### Gap between filled and empty levels, defect formation energy and maximum shift of a host atom of point defects in crystals that contain oxygen

The following table gives calculated gap between filled and empty levels, defect formation energy and maximum shift of a host atom for 9 point defects in crystals that contain oxygen. The calculations used r2SCAN+D4 and were carried out in the unnamed code.

```
crystal     crystal structure                                                     defect  gap between filled and empty levels (eV)  defect formation energy (eV)  max. shift of a host atom (Å)
InGaZnO4                 Imma  O vacancy (next to 2 Ga, 1 In and 1 Zn), cell of 27 atoms                                     1.859                         4.778                          0.729
ThSiO4               I4_1/amd                           O interstitial, cell of 37 atoms                                     5.001                         1.565                          0.512
Ba2LaSbO6                 R-3                               Sb vacancy, cell of 39 atoms                                     0.000                        14.086                          0.326
In4AsPO10                  P1                 O vacancy (site 5 of 10), cell of 31 atoms                                     2.300                         2.807                          0.286
LaAgO2               P6_3/mmc                        La-on-Ag antisite, cell of 32 atoms                                     0.000                        -1.717                          0.275
ZnO               zinc blende                                O vacancy, cell of 31 atoms                                     2.234                         0.838                          0.215
MgZn3Cd2O6                 Cm                 Cd vacancy (site 1 of 2), cell of 35 atoms                                     0.000                         5.412                          0.156
InCu7O4                  C2/m                 Cu vacancy (site 4 of 4), cell of 23 atoms                                     0.000                         0.543                          0.066
AlGaO3                    R3c                        Ga-on-Al antisite, cell of 40 atoms                                     4.829                         3.164                          0.061
```

The maximum shift of a host atom spans a range from 0.061 Å for the Ga-on-Al antisite in AlGaO3 up to 0.729 Å for the O vacancy in InGaZnO4. No clear trend links defect formation energy to maximum shift of a host atom in this set of crystals. We consider neutral defects only, and the energies assume atoms are exchanged with the pure elements.